The table lists the Debye temperature and elastic constant C13 of 17 crystals of space group P4/nmm, calculated with PET-MAD-S 1.6 in UPET. No calculation enters the mean atomic mass, which follows from the formula.

| crystal | elastic Debye temperature (K) | C13 (GPa) | mean atomic mass (u) |
|---|---|---|---|
| CaCdBiF | 200.8 | 34.1 | 95.1 |
| NbWC | 464.5 | 183.8 | 96.3 |
| TaRuGe | 367.7 | 144.4 | 118.2 |
| SrAgSeCl | 218.1 | 29.7 | 77.5 |
| SrAgSeBr | 173.5 | 27.4 | 88.6 |
| RbZnBi | 144.1 | 12.4 | 119.9 |
| CaClF | 375.0 | 42.5 | 31.5 |
| BaClF | 243.3 | 36.3 | 63.9 |
| YInN2 | 532.6 | 103.2 | 57.9 |
| ZrAg | 278.4 | 76.9 | 99.5 |
| MgCuP | 443.9 | 66.8 | 39.6 |
| ZrSiSe | 422.7 | 64.6 | 66.1 |
| NaMgAs | 334.3 | 18.6 | 40.7 |
| BaSrF4 | 328.9 | 46.4 | 50.2 |
| NaMgSb | 281.3 | 15.5 | 56.4 |
| SrAgHSe | 254.3 | 33.2 | 68.9 |
| BaCuTe2 | 151.5 | 23.6 | 114.0 |

The highest elastic constant C13 belongs to NbWC, the lowest to RbZnBi. The elastic constant C13 tends to be higher where the Debye temperature is higher. NaMgAs runs against this: its Debye temperature is higher than that of CaCdBiF (334.3 K against 200.8 K), but its elastic constant C13 is lower (18.6 GPa against 34.1 GPa). The elastic constant C13 of TaRuGe is 144.4 GPa, that of CaClF 42.5 GPa, although their Debye temperature is nearly the same (367.7 K against 375.0 K).